# Table of density and mean nearest-neighbour distance for crystals that contain yttrium

Calculated values of the density and mean nearest-neighbour distance for 8 crystals that contain yttrium are collected in the table. The calculations used PET-OMAD-S in UPET. Only the formula is needed for the mean atomic mass, so it does not depend on the calculations.

| crystal | structure | density (g/cm³) | mean nearest-neighbour distance (Å) | mean atomic mass (u) |
|---|---|---|---|---|
| LiYAuP2 | Pmmm | 7.082 | 2.542 | 71 |
| YF3 | P-3m1 | 4.207 | 2.237 | 36 |
| YAl2InN4 | P2/m | 6.030 | 2.135 | 39 |
| YSc2Ga2N5 | R3m | 5.838 | 2.207 | 39 |
| YAl2Ga3N6 | P-4m2 | 5.025 | 1.958 | 36 |
| Y2Sc4AlGaN8 | Fmmm | 5.145 | 2.181 | 35 |
| Y2AsPO8 | I-4m2 | 4.533 | 1.747 | 34 |
| YGa3N4 | Cm | 5.683 | 1.980 | 44 |

Looking at the density column, the highest value belongs to LiYAuP2 (7.082 g/cm³) and the lowest to YF3 (4.207 g/cm³). On the whole, the mean atomic mass is higher where the density is higher. Compare YAl2InN4 with YGa3N4. The density of YAl2InN4 is higher (6.030 g/cm³ against 5.683 g/cm³), while its mean atomic mass is lower (39 u against 44 u). Although the atoms of YGa3N4 are heavier, YGa3N4 is less dense than YAl2InN4 because they take up more room, 12.9 Å³ per atom against 10.8 Å³. Density is mean atomic mass divided by volume per atom, so the extra volume outweighs the extra mass.